**Crystals of four elements and their volumes per atom**

The table holds 12 crystals of four elements. It lists their volumes per atom. UPET 0.3.1 was used to compute these with PET-MAD-S 1.6+D3(BJ). The mean atomic mass is a property of the formula. The calculations do not produce it.

```
crystal	structure	volume per atom (Å³)	mean atomic mass (u)
BaSrI2F2	R-3m	31.054	86.1
TeH3CCl3	P2_1/c	18.780	31.1
MgAg2SnTe4	I-4	32.965	108.6
MgSnPbBr6	P312	31.527	92.2
AlIn3Sb3P	Amm2	30.618	96.0
Al2Ga2As3N	Amm2	19.143	54.0
BiSbTe2Se	Pm	32.093	133.0
GaIn3Se3S	P3m1	27.280	85.4
Al3Ga2InN6	P3m1	11.453	34.9
Ba3ZrTi2O9	Amm2	13.607	49.5
SiPbCS	R3m	21.721	69.8
MgZnHgS3	P3m1	22.346	64.4
```

Crystals with a higher mean atomic mass mostly have a larger volume per atom as well. This is a tendency, not a strict rule. AlIn3Sb3P and BaSrI2F2 go against this tendency. AlIn3Sb3P has the higher mean atomic mass, 96.0 u against 86.1 u. Yet its volume per atom is smaller, 30.618 Å³ against 31.054 Å³. Split the table by whether the crystals contain gallium. The 3 that do have a mean volume per atom of 19.292 Å³. The rest have 26.079 Å³.